For 15 crystals that contain germanium, the maximum zone-centre phonon frequency without LO shift, elastic constant C11 and volume per atom given below were calculated with PBEsol in VASP. These calculations say nothing about whether each crystal can be made. Some of them exist only on paper.

| crystal | structure | max. phonon at Γ, no LO shift (cm⁻¹) | C11 (GPa) | volume per atom (Å³) |
|---|---|---|---|---|
| HfGe5N8 | R-3m | 838.47 | 437.27 | 10.569 |
| Ge3N4 | I-43d | 834.01 | 263.40 | 11.268 |
| ZnGeO3 | R-3c | 754.14 | 238.59 | 11.005 |
| MgGeN2 | I-42d | 735.98 | 246.63 | 11.756 |
| CaAg2GeO4 | I-42m | 706.56 | 118.98 | 15.032 |
| LiGeBSe4 | I-4 | 598.29 | 58.27 | 22.123 |
| Si7Ge | P3m1 | 496.80 | 180.33 | 20.330 |
| TiMoGe | P3m1 | 286.56 | 197.16 | 16.142 |
| GeSnSe4 | I-4 | 277.93 | 28.03 | 28.573 |
| Ge5Sn | I-4m2 | 264.21 | 115.28 | 24.699 |
| Cu2HgGeTe4 | I-42m | 221.66 | 72.29 | 28.020 |
| Ge4TeSe2S | P4/mmm | 187.40 | 117.38 | 22.070 |
| RuGe | CsCl type | 170.72 | 434.81 | 13.485 |
| InAuGe | half-Heusler | 139.89 | 69.40 | 21.786 |
| Ba3GeTe4 | Pm-3m | 125.93 | 84.95 | 39.177 |

Crystals with a larger volume per atom tend to have a lower maximum zone-centre phonon frequency without LO shift. The trend does not hold for LiGeBSe4 relative to RuGe. The volume per atom is larger for LiGeBSe4 (22.123 Å³) than for RuGe (13.485 Å³), while the maximum zone-centre phonon frequency without LO shift is higher for LiGeBSe4 (598.29 cm⁻¹) than for RuGe (170.72 cm⁻¹). The lowest maximum zone-centre phonon frequency without LO shift, 125.93 cm⁻¹, belongs to Ba3GeTe4, and the highest, 838.47 cm⁻¹, to HfGe5N8.